Films with (111) faces, calculated net spin moment per atom, work function, surface energy and density of states near the Fermi level

The following values of net spin moment per atom, work function, surface energy and density of states near the Fermi level were calculated for 8 films with (111) faces with PBE, using VASP.

```
crystal     crystal structure    film  net moment per atom (μB)  work function (eV)  surface energy (J/m²)  DOS within 0.2 eV of the Fermi level (states/eV per atom)
GaNi3(111)         Cu3Au type   8.3 Å                       0.2               4.782                    1.6                                                        1.0
Fe(111)                   bcc  10.6 Å                       2.4               3.902                    2.7                                                        1.2
MnPt3(111)         Cu3Au type  11.3 Å                       1.1               5.170                    1.6                                                        0.9
Ni(111)                   fcc  22.3 Å                       0.6               5.041                    1.9                                                        1.8
Co3W(111)          Cu3Au type   8.3 Å                       0.3               5.115                    2.6                                                        1.0
MnNi3(111)         Cu3Au type   8.2 Å                       1.4               4.756                    2.0                                                        1.1
Tb3Al(111)         Cu3Au type   5.5 Å                       4.7               3.333                    0.9                                                        4.3
InNi3(111)         Cu3Au type   8.6 Å                       0.2               4.575                    1.2                                                        1.1
```

As a rule, though with exceptions, the crystals with a higher density of states near the Fermi level have a smaller work function. The tendency does not hold for Ni(111) and InNi3(111). The density of states near the Fermi level of Ni(111) is higher, 1.8 states/eV per atom against 1.1 states/eV per atom, but its work function, 5.041 eV, is larger than that of InNi3(111), 4.575 eV. The work function ranges from 3.333 eV for Tb3Al(111) to 5.170 eV for MnPt3(111).